**Crystals that contain tin: shear modulus, mean nearest-neighbour distance, Poisson's ratio and bulk modulus**

The following values of shear modulus, mean nearest-neighbour distance, Poisson's ratio and bulk modulus were calculated for 10 crystals that contain tin with PET-OMat-S, using UPET.

```
crystal,structure,shear modulus (GPa),mean nearest-neighbour distance (Å),Poisson's ratio,bulk modulus (GPa)
PdPtSn8,C222,21,2.83,0.32,50.0
CdAg2SnTe3S,Cc,13,2.65,0.35,37.5
Si4GeSn2C5,Pm,101,1.97,0.21,139.8
NiAu5Sn6,R-3,16,2.73,0.40,77.2
CoSn,CsCl type,17,2.73,0.43,115.3
CsSnCl3,cubic perovskite,9,3.05,0.32,22.1
NiPdSn2,Pmc2_1,31,2.62,0.36,98.5
Ag12SnSb3,Fmm2,16,2.98,0.40,75.4
CdAg2SnTe2Se2,Aem2,11,2.69,0.37,37.3
Si5Ge3SnC3,Cm,69,2.06,0.23,104.9
```

Crystals with a higher bulk modulus tend to have a higher shear modulus. NiAu5Sn6 and PdPtSn8 run against this tendency: NiAu5Sn6 has the higher bulk modulus (77.2 GPa against 50.0 GPa), yet its shear modulus is lower (16 GPa against 21 GPa). Crystals that contain silver, 3 in number, average a bulk modulus of 50.1 GPa. The rest average 86.8 GPa.